The following table gives the minimum direct gaps for 14 crystals that contain magnesium. These values come from r2SCAN+rVV10 calculations carried out in VASP. The calculations start from structures previously relaxed with rev-vdW-DF2. Mean atomic masses are obtained from the formula and are not results of the calculations.

```
crystal           mean atomic mass (u)  minimum direct gap (eV)
MgB2H8 (P-3m1)                       5                     5.28
MgGa2H8 (P-3m1)                     16                     4.62
MgGe2SnO4 (Cm)                      44                     1.67
MgCdPb2O4 (P4mm)                    77                     1.72
Mg2CdPbO4 (P4mm)                    54                     1.34
MgSnO2 (P4mm)                       44                     2.42
MgIn2H8 (P-3m1)                     24                     4.02
MgAl2H8 (P-3m1)                      8                     5.43
MgCl2 (R-3m)                        32                     6.28
MgSnO2 (P4/nmm)                     44                     2.20
MgCdSn2O4 (Pm)                      55                     1.41
MgGeO2 (P4mm)                       32                     2.33
MgZnSn2O4 (P4mm)                    49                     1.77
MgPbSeS (R3m)                       86                     1.92
```

The minimum direct gap is largest for MgCl2 (6.28 eV) and smallest for Mg2CdPbO4 (1.34 eV). Crystals with a higher mean atomic mass tend to have a smaller minimum direct gap. MgPbSeS departs from this trend. Its mean atomic mass is higher than that of MgGe2SnO4 (86 u against 44 u), yet its minimum direct gap is larger (1.92 eV against 1.67 eV). A second exception is found for MgCl2 and MgGa2H8. MgCl2 has the higher mean atomic mass of the two (32 u against 16 u), yet its minimum direct gap is larger than that of MgGa2H8 (6.28 eV against 4.62 eV).